### Films that contain manganese: surface energy and mean nearest-neighbour distance

The table below lists the surface energy and mean nearest-neighbour distance of 7 films that contain manganese, all calculated with CHGNet 0.3.0 in the chgnet package.

| crystal | crystal structure | film | surface energy (J/m²) | mean nearest-neighbour distance (Å) |
|---|---|---|---|---|
| MnPtSb(110) | half-Heusler | 4.4 Å | 0.546 | 2.65 |
| CaMnSn(100) | P4/nmm | 6.7 Å | 0.645 | 2.88 |
| MnGa(110) | P4/mmm | 11.5 Å | 0.753 | 2.63 |
| MnNi2Ge(110) | Heusler | 6.2 Å | 0.860 | 2.44 |
| CaMn2Ge2(100) | I4/mmm | 3.9 Å | 0.908 | 2.61 |
| MnP(001) | Pnma | 8.8 Å | 0.919 | 2.29 |
| Mn3Ir(0001) | P6_3/mmc | 8.0 Å | 1.312 | 2.47 |

Taken across the table, the crystals with the higher surface energy mostly show the smaller mean nearest-neighbour distance. It does not hold for CaMnSn(100) against MnPtSb(110): surface energy 0.645 J/m² against 0.546 J/m², but mean nearest-neighbour distance 2.88 Å against 2.65 Å, so the mean nearest-neighbour distance of CaMnSn(100) is larger.